**Table of band gap and formation energy for crystals that contain oxygen**

The band gap and formation energy of 15 crystals that contain oxygen were calculated with PBE, using CP2K, and are given in the table. The mean atomic mass is fixed by the formula and is not a result of the runs. Measured band gaps are usually larger than those from PBE.

| crystal | band gap (eV) | mean atomic mass (u) | formation energy (eV/atom) |
|---|---|---|---|
| Zn3SiO5 (R3m) | 1.09 | 33.80 | -1.68 |
| ScGaIn2O6 (R-3) | 2.05 | 44.03 | -2.05 |
| CdTiO3 (R-3) | 2.89 | 41.65 | -2.24 |
| TaNbW2S5O3 (Cm) | 0.00 | 70.82 | -1.17 |
| YNbO4 (I4_1md) | 2.75 | 40.97 | -3.04 |
| CoP2O6 (P4_2/mnm) | 0.20 | 24.10 | -1.35 |
| HfTa3O8 (Immm) | 0.00 | 70.78 | -2.84 |
| Hf3TiO8 (P4/mmm) | 1.43 | 59.28 | -3.32 |
| ScNbN2O (Cmmm) | 1.17 | 36.38 | -1.86 |
| AlAu2PbO4 (P-6m2) | 0.00 | 86.51 | -1.01 |
| ScGaO3 (cubic perovskite) | 0.00 | 32.54 | -1.50 |
| HfO2 (fluorite) | 3.99 | 70.16 | -3.54 |
| HfGeO4 (Pc) | 3.22 | 52.52 | -2.52 |
| CoNiO2 (R-3m) | 0.00 | 37.41 | -0.85 |
| AlPt2O4 (spinel) | 0.00 | 68.73 | -0.65 |

Formation energy spans from -3.54 eV/atom for HfO2 to -0.65 eV/atom for AlPt2O4. A larger band gap generally goes with a lower formation energy here, though not in every case. Zn3SiO5 and HfTa3O8 go against this: Zn3SiO5 has the larger band gap (1.09 eV against 0.00 eV) but the higher formation energy (-1.68 eV/atom against -2.84 eV/atom). Crystals that contain hafnium (4 of them) average -3.05 eV/atom in formation energy. The others average -1.58 eV/atom.